# Calculated maximum atomic spin moment and gap between filled and empty levels of nitrogen-doped crystals

Here are the maximum atomic spin moment and gap between filled and empty levels I calculated for 10 nitrogen-doped crystals, using PBEsol as implemented in VASP 6.6.1. Before these calculations, the structures were relaxed with PBE.

<table>
<tr><th>crystal</th><th>crystal structure</th><th>defect</th><th>max. spin moment of an atom (μB)</th><th>gap between filled and empty levels (eV)</th></tr>
<tr><td>ZnSiO3</td><td>C2/m</td><td>N-doped, cell of 30 atoms</td><td>0.542</td><td>1.1</td></tr>
<tr><td>SnSiO4</td><td>C222_1</td><td>N-doped, cell of 24 atoms</td><td>0.565</td><td>0.9</td></tr>
<tr><td>GeO2</td><td>P4_2/mnm</td><td>N-doped, cell of 24 atoms</td><td>0.563</td><td>0.6</td></tr>
<tr><td>Sc2GaInO6</td><td>Cm</td><td>N-doped, cell of 30 atoms</td><td>0.551</td><td>0.6</td></tr>
<tr><td>Li2PdO2</td><td>Immm</td><td>N-doped, cell of 45 atoms</td><td>0.340</td><td>0.5</td></tr>
<tr><td>Nb2O5</td><td>C2/c</td><td>N-doped, cell of 28 atoms</td><td>0.477</td><td>0.4</td></tr>
<tr><td>Mg2C2S3O3</td><td>C2</td><td>N-doped, cell of 30 atoms</td><td>0.351</td><td>0.3</td></tr>
<tr><td>LaTaO4</td><td>Cmc2_1</td><td>N-doped, cell of 24 atoms</td><td>0.476</td><td>0.3</td></tr>
<tr><td>Ba2ZrSnO6</td><td>Fm-3m</td><td>N-doped, cell of 40 atoms</td><td>0.473</td><td>0.0</td></tr>
<tr><td>Na2TaNbO6</td><td>R3</td><td>N-doped, cell of 30 atoms</td><td>0.457</td><td>0.0</td></tr>
</table>

The maximum atomic spin moment and the gap between filled and empty levels broadly go together here, so that a larger maximum atomic spin moment usually comes with a larger gap between filled and empty levels. Not every pair fits, though. N-doped Ba2ZrSnO6 has a maximum atomic spin moment of 0.473 μB and N-doped Li2PdO2 one of 0.340 μB, so N-doped Ba2ZrSnO6 is the one with the larger maximum atomic spin moment, and still its gap between filled and empty levels of 0.0 eV is smaller than the 0.5 eV of N-doped Li2PdO2. N-doped SnSiO4 comes out with the largest maximum atomic spin moment in the table (0.565 μB), and N-doped Li2PdO2 with the smallest maximum atomic spin moment (0.340 μB).